### Computed minimum direct gaps, crystals of two elements

For 16 crystals of two elements I calculated the minimum direct gaps with HSE06, using VASP. The results are in the table. Structure relaxation was done earlier, with LDA. The mean atomic mass column comes straight from the formula, not from the calculations.

```json
[
  {"crystal": "BeSe (zinc blende)", "mean atomic mass (u)": 43.99, "minimum direct gap (eV)": 5.74},
  {"crystal": "ZnS (R3m)", "mean atomic mass (u)": 48.72, "minimum direct gap (eV)": 3.70},
  {"crystal": "GeSe (rock salt)", "mean atomic mass (u)": 75.80, "minimum direct gap (eV)": 0.23},
  {"crystal": "K3Sb (Fm-3m)", "mean atomic mass (u)": 59.76, "minimum direct gap (eV)": 1.85},
  {"crystal": "GeO2 (P4_12_12)", "mean atomic mass (u)": 34.88, "minimum direct gap (eV)": 5.46},
  {"crystal": "Nb2O5 (Pmmn)", "mean atomic mass (u)": 37.97, "minimum direct gap (eV)": 4.02},
  {"crystal": "GeTe (rock salt)", "mean atomic mass (u)": 100.11, "minimum direct gap (eV)": 0.26},
  {"crystal": "Li2Se (antifluorite)", "mean atomic mass (u)": 30.95, "minimum direct gap (eV)": 4.72},
  {"crystal": "Ga4Ge (R-3m)", "mean atomic mass (u)": 70.30, "minimum direct gap (eV)": 0.91},
  {"crystal": "MgO (zinc blende)", "mean atomic mass (u)": 20.15, "minimum direct gap (eV)": 5.43},
  {"crystal": "ZnSe (wurtzite)", "mean atomic mass (u)": 72.18, "minimum direct gap (eV)": 2.77},
  {"crystal": "CdTe (zinc blende)", "mean atomic mass (u)": 120.00, "minimum direct gap (eV)": 1.66},
  {"crystal": "GeS2 (P3_221)", "mean atomic mass (u)": 45.58, "minimum direct gap (eV)": 2.84},
  {"crystal": "ZnO (zinc blende)", "mean atomic mass (u)": 40.69, "minimum direct gap (eV)": 2.45},
  {"crystal": "Ag2Se (Pn-3m)", "mean atomic mass (u)": 98.24, "minimum direct gap (eV)": 2.67},
  {"crystal": "ZnTe (zinc blende)", "mean atomic mass (u)": 96.49, "minimum direct gap (eV)": 2.50}
]
```

The minimum direct gap ranges from 0.23 eV for GeSe to 5.74 eV for BeSe. As a rule in this table, a higher mean atomic mass goes together with a smaller minimum direct gap. One pair that does not fit is Ag2Se (mean atomic mass 98.24 u, minimum direct gap 2.67 eV) and Ga4Ge (mean atomic mass 70.30 u, minimum direct gap 0.91 eV). The mean atomic mass of Ag2Se is higher, and still its minimum direct gap is larger. Among the entries, 4 crystals contain oxygen. Their mean minimum direct gap is 4.34 eV, while the others average 2.49 eV. The mean atomic mass is almost equal for GeTe and Ag2Se, 100.11 u against 98.24 u, yet the minimum direct gap differs clearly, 0.26 eV against 2.67 eV.